Crystals that contain oxygen: transverse speed of sound, elastic constant C11 and minimum direct gap

Below are PBE+D3 results for 6 crystals that contain oxygen. The calculations were run in SIESTA 5.4.2 and give the transverse speed of sound, elastic constant C11 and minimum direct gap of each crystal.

```
crystal  structure  transverse speed of sound (km/s)  C11 (GPa)  minimum direct gap (eV)
GeO2      P4_2/mnm                              4.23        225                    0.705
LiBiO3        R-3c                              2.78        181                    0.327
CdSnO3         R32                              2.68        229                    0.389
ZnO       wurtzite                              2.39        194                    0.959
Zn3CdO4       P3m1                              2.25        146                    0.285
LiAuO       I4/mmm                              1.63        130                    1.514
```

The elastic constant C11 generally increases with the transverse speed of sound. This holds for most, though not necessarily all, of the crystals. An example against the trend is GeO2. Its transverse speed of sound of 4.23 km/s exceeds the 2.68 km/s of CdSnO3. Its elastic constant C11 of 225 GPa is nonetheless lower than that of CdSnO3, which is 229 GPa. The transverse speed of sound of GeO2 is the highest in this set, at 4.23 km/s. At the other end, LiAuO has a transverse speed of sound of 1.63 km/s.